For 11 crystals of two elements, we calculated the density of states near the Fermi level and formation energy with HSE06 as implemented in the unnamed plane-wave code.

```
crystal    structure  DOS within 0.2 eV of the Fermi level (states/eV per atom)  formation energy (eV/atom)
Ti5Se4          I4/m                                                       0.53                     -1.1636
TiIr            Pmma                                                       0.42                     -0.9983
TiIr7          Fm-3m                                                       0.68                     -0.4237
Pt2Mo         I4/mmm                                                       0.30                     -0.2595
In3Ir2         P-3m1                                                       0.49                     -0.2449
Al3Cu2         P-3m1                                                       0.21                     -0.1655
VW2           I4/mmm                                                       0.40                     -0.1079
HgSe       rock salt                                                       0.43                     -0.0991
CoAu3     Cu3Au type                                                       0.23                     -0.0565
Mo3Ge       P6_3/mmc                                                       0.42                      0.0212
ZnN      zinc blende                                                       0.65                      0.9012
```

The formation energy does not follow the density of states near the Fermi level in any clear way here. A mean formation energy of -0.8619 eV/atom is found for the 3 crystals that contain titanium, while the other crystals average -0.0014 eV/atom. The highest formation energy in the table belongs to ZnN, at 0.9012 eV/atom, and the lowest formation energy to Ti5Se4, at -1.1636 eV/atom.